This section collects the density of states near the Fermi level and maximum atomic spin moment of 13 single layers. Every value was obtained from PBE calculations carried out in FLEUR. Before these calculations, the structures were relaxed with a different method, PBEsol.

| crystal | DOS within 0.2 eV of the Fermi level (states/eV per atom) | max. spin moment of an atom (μB) |
|---|---|---|
| MnPSe3 | 0.41 | 4.0 |
| CrPbTe3 | 0.44 | 2.9 |
| Fe2AsCl | 0.46 | 2.3 |
| VSnSe4 | 0.48 | 0.8 |
| ZrVS4 | 0.50 | 0.9 |
| HfVTe4 | 0.50 | 1.4 |
| VMn2SbSe5 | 0.51 | 4.2 |
| Zn2FeO6 | 0.53 | 2.3 |
| FeCoO4 | 0.56 | 2.0 |
| TiVTe4 | 0.56 | 1.1 |
| FeNiBr4 | 0.66 | 3.5 |
| FeBrCl | 0.76 | 3.5 |
| NiSe | 1.33 | 0.6 |

No clear relation between the maximum atomic spin moment and the density of states near the Fermi level is apparent in this table.